Results for crystals that contain silicon: density, volume per atom and Fermi velocity

The following values of density, volume per atom and Fermi velocity were obtained from PBEsol calculations in Quantum ESPRESSO 7.5 for 12 crystals that contain silicon. Unlike the other columns, the mean atomic mass is not calculated but taken from the formula.

| crystal | density (g/cm³) | volume per atom (Å³) | mean atomic mass (u) | mean Fermi velocity (×10⁵ m/s) |
|---|---|---|---|---|
| Ni3Si (Fm-3m) | 8.110 | 10.450 | 51.0 | 4.6 |
| CoSi (C2/m) | 6.824 | 10.587 | 43.5 | 2.3 |
| CuSiC (half-Heusler) | 4.914 | 11.674 | 34.5 | 6.2 |
| TaSiC2 (P-4m2) | 7.917 | 12.221 | 58.3 | 4.2 |
| FeSi2 (fluorite) | 4.892 | 12.675 | 37.3 | 4.2 |
| PtSiC (half-Heusler) | 9.807 | 13.274 | 78.4 | 5.6 |
| LiAg2Si (Heusler) | 7.082 | 14.700 | 62.7 | 11.1 |
| TaNiSi (half-Heusler) | 10.076 | 14.707 | 89.2 | 3.9 |
| TiSi (rock salt) | 3.949 | 15.970 | 38.0 | 3.5 |
| Ti2SiGe (P-6m2) | 4.822 | 16.912 | 49.1 | 3.1 |
| TiVSi (half-Heusler) | 4.039 | 17.389 | 42.3 | 3.2 |
| Zr2SiGe (Pmmm) | 6.482 | 18.134 | 70.8 | 3.9 |

Crystals with a higher mean atomic mass tend to have a higher density as well. The tendency does not hold for every pair. For TiVSi, the mean atomic mass is higher than for CuSiC (42.3 u and 34.5 u), but the density is lower (4.039 g/cm³ and 4.914 g/cm³). TiVSi is less dense than CuSiC despite its heavier atoms. Since density is the mean atomic mass over the volume per atom, this follows from the larger volume per atom of TiVSi, 17.389 Å³ against 11.674 Å³. The highest density in the table belongs to TaNiSi, at 10.076 g/cm³, and the lowest to TiSi, at 3.949 g/cm³.